The table below lists the band gap and formation energy of 12 crystals of space group I-4m2 that contain boron. All values were calculated with r2SCAN using VASP 6.6.1.

| crystal | band gap (eV) | formation energy (eV/atom) |
|---|---|---|
| ZrBN2Cl | 2.98 | -1.39 |
| Al2BP3 | 1.18 | -0.43 |
| B7P2N5 | 0.97 | -0.67 |
| Ga2BP3 | 0.91 | -0.31 |
| AlB2AsP2 | 0.91 | -0.26 |
| Ga2BAsP2 | 0.69 | -0.24 |
| In2BP3 | 0.56 | -0.04 |
| B7As2N5 | 0.45 | -0.39 |
| ReMoB2 | 0.00 | -0.29 |
| B7Sb2N5 | 0.00 | -0.17 |
| In2BSb2P | 0.00 | 0.10 |
| In2BSbAs2 | 0.00 | 0.14 |

At one end of the range lies In2BSbAs2, with a formation energy of 0.14 eV/atom, and at the other end lies ZrBN2Cl, with a formation energy of -1.39 eV/atom. Crystals with a larger band gap tend to have a lower formation energy. The tendency does not hold for In2BP3 and ReMoB2. Here In2BP3 has the larger band gap (0.56 eV, against 0.00 eV for ReMoB2), but its formation energy, -0.04 eV/atom, is higher than the -0.29 eV/atom found for ReMoB2. A further exception is provided by AlB2AsP2 and B7As2N5. The larger band gap is found for AlB2AsP2 (0.91 eV against 0.45 eV), yet its formation energy of -0.26 eV/atom is higher than the -0.39 eV/atom obtained for B7As2N5. The 3 crystals that contain indium have a mean formation energy of 0.07 eV/atom, while the mean for the remaining crystals is -0.46 eV/atom.